# Results for crystals that contain scandium: elastic constant C11 and minimum optical phonon frequency

The table below lists the elastic constant C11 and minimum optical phonon frequency of 10 crystals that contain scandium. All values were calculated with LDA in the unnamed code.

| crystal | structure | C11 (GPa) | min. optical phonon at Γ (cm⁻¹) |
|---|---|---|---|
| Sc2GaCo | P4/mmm | 157.8 | 130.9 |
| MgSc4Al2Cd | R-3m | 166.3 | 89.4 |
| Sc2SeO2 | I-4m2 | 172.8 | 70.6 |
| Y2ScGaN4 | R-3m | 351.6 | 80.2 |
| Y2ScAlN4 | R-3m | 365.2 | 106.9 |
| ScAlGaInO6 | R3 | 368.8 | 153.4 |
| ScAlO3 | R-3 | 388.2 | 240.7 |
| ScAlGa2O6 | R3 | 393.0 | 179.5 |
| LaScAl2O6 | P4/mmm | 393.4 | -250.6 |
| ScAl2BiO6 | P4/mmm | 394.0 | -258.2 |

In these data, the elastic constant C11 and the minimum optical phonon frequency appear unrelated. Of all crystals in the table, ScAl2BiO6 has the highest elastic constant C11, at 394.0 GPa. The lowest elastic constant C11 belongs to Sc2GaCo, at 157.8 GPa. The 7 crystals that contain aluminium have a mean elastic constant C11 of 352.7 GPa. The others average 227.4 GPa. Negative entries in the phonon table are to be read as imaginary frequencies. An imaginary frequency indicates that the structure is unstable in the given form.